# Table of band gap, density and mean nearest-neighbour distance for crystals that contain strontium

This table holds 12 crystals that contain strontium. Its columns give the band gap, density and mean nearest-neighbour distance. All values came from rVV10 calculations in the unnamed code.

```
crystal             band gap (eV)  density (g/cm³)  mean nearest-neighbour distance (Å)
SrO (rock salt)              3.24            4.918                               2.5960
SrZrSnPbO6 (F-43m)           3.06            6.950                               2.2441
Sr2TaBiO6 (Pmm2)             1.68            6.418                               2.1160
SrPbO2 (P4mm)                1.52            7.307                               2.4042
SrPb3O4 (Pm)                 1.45            8.589                               2.3360
SrPbO2 (Pmc2_1)              1.13            7.500                               2.4497
SrCdPF (P4/nmm)              1.11            5.047                               2.6218
SrSnO2 (Cmc2_1)              0.98            5.638                               2.2406
SrAlSiH (P3m1)               0.73            3.087                               2.1226
Sr2HfRuO6 (P4/mmm)           0.00            6.756                               2.1825
Sr2HfNbO6 (P4/mmm)           0.00            6.449                               2.2209
SrCdO2 (P4/mmm)              0.00            6.179                               2.4814
```

Of all the crystals, SrPb3O4 reached the highest density: 8.589 g/cm³. SrAlSiH had the lowest density: 3.087 g/cm³. No clear pattern connected band gap with density among these crystals.